# Table of lattice parameter b and Drude plasma energy for crystals of space group Immm

The table below lists 8 crystals of space group Immm with their lattice parameter b and Drude plasma energy, all calculated with r2SCAN in the unnamed code.

| crystal | b (Å) | Drude plasma energy (eV) |
|---|---|---|
| Nb2CuSi2 | 5.1528 | 4.26 |
| WMo3 | 4.4642 | 8.00 |
| HfTi2C3 | 4.4531 | 3.66 |
| VMo3 | 4.3906 | 7.24 |
| PtRh2 | 3.8438 | 8.90 |
| PdRh2 | 3.8148 | 6.73 |
| Rh2Ru | 3.7896 | 7.76 |
| NiRh2 | 3.6433 | 6.11 |

The Drude plasma energy ranges from 3.66 eV for HfTi2C3 up to 8.90 eV for PtRh2. If we compare the Drude plasma energy with the lattice parameter b, no consistent pattern appears for these crystals.